Below are 11 single layers that contain selenium with their mean nearest-neighbour distance and minimum direct gap. Each value was computed in VASP at the r2SCAN+rVV10 level.

| crystal | mean nearest-neighbour distance (Å) | minimum direct gap (eV) |
|---|---|---|
| GeBi2Se4 | 2.814 | 0.63 |
| InSe | 2.644 | 2.12 |
| GeSnSeS | 2.512 | 1.56 |
| InSbTeSe2 | 2.814 | 1.31 |
| MoTeSe | 2.601 | 1.38 |
| In2SeS | 2.583 | 2.24 |
| WMoSe4 | 2.530 | 1.59 |
| Ga2SeS | 2.394 | 2.87 |
| Al2SeS | 2.377 | 3.01 |
| Sb4Te2Se3S | 2.841 | 1.11 |
| Pt2Se3S | 2.453 | 1.83 |

In most cases, where the minimum direct gap is larger, the mean nearest-neighbour distance is smaller. Compare InSe and GeSnSeS. InSe has the larger minimum direct gap, 2.12 eV against 1.56 eV. Its mean nearest-neighbour distance, 2.644 Å, is still larger than the 2.512 Å of GeSnSeS.

Likewise, In2SeS does not follow the tendency when set against Pt2Se3S. Its minimum direct gap is 2.24 eV, while Pt2Se3S has 1.83 eV. So In2SeS has the larger minimum direct gap. Its mean nearest-neighbour distance of 2.583 Å is still larger than the 2.453 Å of Pt2Se3S. Top of the range in mean nearest-neighbour distance: Sb4Te2Se3S, 2.841 Å. Bottom: Al2SeS, 2.377 Å.